We calculate the band gap, electron affinity and ionisation energy of 8 films that contain aluminium with PBEsol+D3(BJ), using VASP, and collect the results below. We relax all structures with PBE before these calculations.

| crystal | crystal structure | film | band gap (eV) | electron affinity (eV) | ionisation energy (eV) |
|---|---|---|---|---|---|
| Al2InP2N(11-20) | P3m1 | 3.7 Å | 2.06 | 3.7 | 5.8 |
| AlInAs2(11-20) | R3m | 4.2 Å | 1.72 | 3.7 | 5.4 |
| Al2InN3(11-20) | P3m1 | 9.8 Å | 1.11 | 4.2 | 5.3 |
| Al2Ga3As5(100) | Imm2 | 8.1 Å | 1.08 | 4.1 | 5.2 |
| Al2CS(11-20) | R3m | 6.9 Å | 1.07 | 3.8 | 4.9 |
| AlInO3(001) | C2/m | 11.7 Å | 0.85 | 5.5 | 6.4 |
| Al6SbAs4P(010) | Cm | 12.3 Å | 0.82 | 4.4 | 5.2 |
| AlGa2As2N(100) | I-4m2 | 3.8 Å | 0.38 | 4.5 | 4.9 |

Crystals with a larger electron affinity mostly have a smaller band gap. The trend fails for Al2InN3(11-20) against Al2CS(11-20): Al2InN3(11-20) leads in electron affinity (4.2 eV against 3.8 eV), but its band gap is larger (1.11 eV against 1.07 eV).